Below you will find work function, surface energy, mean nearest-neighbour distance and density of states near the Fermi level of 11 films that contain aluminium. The numbers come from PBEsol calculations run in GPAW.

```
crystal           crystal structure    film  work function (eV)  surface energy (J/m²)  mean nearest-neighbour distance (Å)  DOS within 0.2 eV of the Fermi level (states/eV per atom)
Li5Al4(10-10)                 P-3m1  15.4 Å                3.42                    1.0                                 2.70                                                       0.27
NbAlN2(11-20)                  R-3m   8.7 Å                3.64                    2.9                                 2.00                                                       0.26
SrAl2GaAs(11-20)               P3m1   6.4 Å                3.77                    0.7                                 2.68                                                       0.45
Al3AsN2(11-20)                 P3m1   9.8 Å                3.92                    0.5                                 1.97                                                       0.06
V2ZnAl(110)                  P4/mmm   7.3 Å                4.23                    2.0                                 2.54                                                       0.72
Al2CuAu(100)                 P2_1/m   6.2 Å                4.41                    1.3                                 2.50                                                       0.33
Al4CuRu(100)                 P2_1/m   8.2 Å                4.46                    1.6                                 2.45                                                       0.46
AlCu(110)                    P4/mmm   4.0 Å                4.56                    1.4                                 2.52                                                       0.35
Al3NiCu(11-20)                 P3m1   8.1 Å                4.70                    1.6                                 2.41                                                       0.33
AlRu3(010)                     Immm   4.3 Å                4.80                    2.1                                 2.54                                                       1.11
AlCuRu2(100)                 Pmn2_1   8.6 Å                4.92                    1.9                                 2.54                                                       0.89
```

The highest density of states near the Fermi level in the table belongs to AlRu3(010), at 1.11 states/eV per atom, and the lowest to Al3AsN2(11-20), at 0.06 states/eV per atom. In most cases a higher density of states near the Fermi level goes along with a larger work function. The trend breaks for V2ZnAl(110) and Al3NiCu(11-20). With 0.72 states/eV per atom against 0.33 states/eV per atom, the density of states near the Fermi level of V2ZnAl(110) is higher, while its work function of 4.23 eV is smaller than the 4.70 eV of Al3NiCu(11-20). If we split the table, the 3 crystals that contain ruthenium come to 0.82 states/eV per atom on average for density of states near the Fermi level, and the remaining ones to 0.35 states/eV per atom.